Crystals of space group Cm: formation energy, mean nearest-neighbour distance and density

Calculated with PET-MAD-S 1.6 in UPET: formation energy, mean nearest-neighbour distance and density for 15 crystals of space group Cm. The mean atomic mass column comes from the formula, not from the calculations.

\begin{tabular}{lrrrr}
\hline
crystal & mean atomic mass (u) & formation energy (eV/atom) & mean nearest-neighbour distance (Å) & density (g/cm³) \\
\hline
GaIn2Sb3N6 & 62.4 & 0.222 & 2.009 & 5.77 \\
Si5Ge6Pb & 65.3 & 0.088 & 2.423 & 4.74 \\
MgGe2SnN4 & 43.0 & -0.180 & 1.906 & 5.36 \\
Ge2Sb2Se5 & 87.1 & -0.182 & 2.619 & 5.36 \\
GaBPN & 31.4 & -0.200 & 1.801 & 4.32 \\
Al2GaIn2Sb5 & 96.2 & -0.237 & 2.697 & 5.08 \\
Ag2HgSiTeSe3 & 101.1 & -0.266 & 2.462 & 6.19 \\
Ga6As3P2N & 59.9 & -0.354 & 2.251 & 5.03 \\
Al3Ga3AsP5 & 43.3 & -0.609 & 2.372 & 3.46 \\
Al5As4P & 46.6 & -0.636 & 2.427 & 3.45 \\
Al6As3P2N & 38.6 & -0.641 & 2.236 & 3.26 \\
Sc2Ge2Te5 & 97.0 & -0.784 & 2.830 & 5.48 \\
Zr2NbCN2 & 52.6 & -1.174 & 2.180 & 6.82 \\
Mg2Zn2H5F3 & 20.1 & -1.226 & 1.844 & 3.32 \\
ZrHf5C3N3 & 88.5 & -1.590 & 2.283 & 12.08 \\
\hline
\end{tabular}

The largest mean nearest-neighbour distance belongs to Sc2Ge2Te5 (2.830 Å), the smallest mean nearest-neighbour distance to GaBPN (1.801 Å). On the whole, mean atomic mass follows mean nearest-neighbour distance: the larger the mean nearest-neighbour distance, the higher the mean atomic mass, with exceptions. Compare Al3Ga3AsP5 and GaIn2Sb3N6. Al3Ga3AsP5 has a larger mean nearest-neighbour distance (2.372 Å vs 2.009 Å), but its mean atomic mass is lower: 43.3 u vs 62.4 u. Al5As4P is another exception: its mean nearest-neighbour distance is larger than that of ZrHf5C3N3 (2.427 Å against 2.283 Å), yet its mean atomic mass is lower (46.6 u against 88.5 u). Similar mean nearest-neighbour distance, different mean atomic mass: Si5Ge6Pb at 2.423 Å and 65.3 u, Ag2HgSiTeSe3 at 2.462 Å and 101.1 u.